We consider 10 crystals of space group P4/mmm. Their volume per atom and longitudinal speed of sound were computed in UPET 0.3.1 at the PET-OMAD-S level and are listed below.

```json
[
  {"crystal": "Sc2AlBN4", "volume per atom (Å³)": 9.56, "longitudinal speed of sound (km/s)": 9.94},
  {"crystal": "ZrNbCN", "volume per atom (Å³)": 11.49, "longitudinal speed of sound (km/s)": 7.76},
  {"crystal": "ZnRu2Si", "volume per atom (Å³)": 12.69, "longitudinal speed of sound (km/s)": 5.92},
  {"crystal": "WTeO6", "volume per atom (Å³)": 14.34, "longitudinal speed of sound (km/s)": 7.36},
  {"crystal": "Ta2Al5Cu", "volume per atom (Å³)": 15.34, "longitudinal speed of sound (km/s)": 5.52},
  {"crystal": "TaAu", "volume per atom (Å³)": 16.87, "longitudinal speed of sound (km/s)": 4.06},
  {"crystal": "ZrTi", "volume per atom (Å³)": 19.31, "longitudinal speed of sound (km/s)": 4.36},
  {"crystal": "Zn2Sn2TeSe3", "volume per atom (Å³)": 23.45, "longitudinal speed of sound (km/s)": 3.81},
  {"crystal": "WMoS6", "volume per atom (Å³)": 24.93, "longitudinal speed of sound (km/s)": 6.00},
  {"crystal": "Te", "volume per atom (Å³)": 31.11, "longitudinal speed of sound (km/s)": 2.92}
]
```

An inverse trend is visible. Crystals with a higher longitudinal speed of sound mostly show a smaller volume per atom. Not every pair follows this. WMoS6 has a longitudinal speed of sound of 6.00 km/s, and TaAu one of 4.06 km/s. The volume per atom of WMoS6 is larger, however, at 24.93 Å³ compared with 16.87 Å³. The mean volume per atom is 22.97 Å³ among the 3 crystals that contain tellurium. It is 15.74 Å³ among all other entries.